**Minimum direct gaps of crystals that contain fluorine**

15 crystals that contain fluorine with their minimum direct gaps, calculated with GLLB-SC in GPAW 26.7.0. Crystal structures relaxed with LDA before these calculations. The mean atomic mass is not calculated but taken from the formula.

```
crystal               mean atomic mass (u)  minimum direct gap (eV)
Y2BrNF2 (P-6m2)                         52                      5.0
K2SiF6 (Fm-3m)                          24                     14.1
PbClF (half-Heusler)                    87                      6.4
NaYF4 (R-3m)                            31                     12.6
Sr2CaF6 (P-3m1)                         37                     13.2
Cs2HfF6 (P-3m1)                         62                     12.1
Cs2ZrF6 (P-3m1)                         52                     11.3
CaF2 (fluorite)                         26                     13.6
CsPbBr2F (P4/mmm)                      104                      3.0
CsTlF3 (Fm-3m)                          79                      3.3
MgF2 (rutile)                           21                     13.0
CdF2 (fluorite)                         50                      6.7
BaCdPF (P4/nmm)                         75                      2.0
Cs2HgF4 (I4/mmm)                        77                      5.7
CaClF (half-Heusler)                    32                     11.1
```

- Minimum direct gap ranges from 2.0 eV for BaCdPF to 14.1 eV for K2SiF6.
- Where mean atomic mass is higher, minimum direct gap is mostly smaller.
- An exception is PbClF: its mean atomic mass is higher than that of BaCdPF (87 u against 75 u), yet its minimum direct gap is larger (6.4 eV against 2.0 eV).